Below are calculated values of distance to the site's neighbours, gap between filled and empty levels, substitution energy and change in volume per atom for 9 nitrogen-doped crystals that contain phosphorus. All calculations used PBEsol in the unnamed plane-wave code.

```json
[
  {"crystal": "Al3In5Sb6P2", "crystal structure": "Pm", "defect": "N-doped, cell of 32 atoms", "mean distance to neighbours (Å)": 2.0748, "gap between filled and empty levels (eV)": 0.0, "substitution energy (eV)": 0.81, "change in volume (%)": -3.7},
  {"crystal": "CdSiP2", "crystal structure": "I-42d", "defect": "N-doped, cell of 32 atoms", "mean distance to neighbours (Å)": 2.1038, "gap between filled and empty levels (eV)": 1.0, "substitution energy (eV)": -0.02, "change in volume (%)": -3.4},
  {"crystal": "CdGeP2", "crystal structure": "I-42d", "defect": "N-doped, cell of 32 atoms", "mean distance to neighbours (Å)": 2.1320, "gap between filled and empty levels (eV)": 0.5, "substitution energy (eV)": 0.87, "change in volume (%)": -3.2},
  {"crystal": "Ga3InP4", "crystal structure": "Amm2", "defect": "N-doped, cell of 32 atoms", "mean distance to neighbours (Å)": 2.0845, "gap between filled and empty levels (eV)": 0.2, "substitution energy (eV)": 1.48, "change in volume (%)": -3.1},
  {"crystal": "ZnSnP2", "crystal structure": "I-42d", "defect": "N-doped, cell of 32 atoms", "mean distance to neighbours (Å)": 2.1218, "gap between filled and empty levels (eV)": 0.3, "substitution energy (eV)": 1.07, "change in volume (%)": -3.1},
  {"crystal": "AlIn5As2P4", "crystal structure": "Cm", "defect": "N-doped, cell of 36 atoms", "mean distance to neighbours (Å)": 2.1798, "gap between filled and empty levels (eV)": 0.2, "substitution energy (eV)": 0.87, "change in volume (%)": -2.9},
  {"crystal": "Ga5As3P2", "crystal structure": "R3m", "defect": "N-doped, cell of 40 atoms", "mean distance to neighbours (Å)": 2.0859, "gap between filled and empty levels (eV)": 0.0, "substitution energy (eV)": 1.30, "change in volume (%)": -2.4},
  {"crystal": "YPO4", "crystal structure": "I4_1/amd", "defect": "N-doped, cell of 36 atoms", "mean distance to neighbours (Å)": 1.6216, "gap between filled and empty levels (eV)": 0.4, "substitution energy (eV)": 5.29, "change in volume (%)": 0.6},
  {"crystal": "Na3InP2O8", "crystal structure": "C2/m", "defect": "N-doped, cell of 42 atoms", "mean distance to neighbours (Å)": 1.6360, "gap between filled and empty levels (eV)": 0.7, "substitution energy (eV)": 4.98, "change in volume (%)": 0.7}
]
```

Sorting by substitution energy shows a tendency: a higher substitution energy is usually paired with a larger change in volume per atom. One exception is N-doped Ga3InP4 against N-doped AlIn5As2P4: N-doped Ga3InP4 has the higher substitution energy (1.48 eV against 0.87 eV), yet its change in volume per atom is smaller (-3.1 % against -2.9 %). The energies given are for neutral defects. Atoms added or removed are exchanged with the pure elements.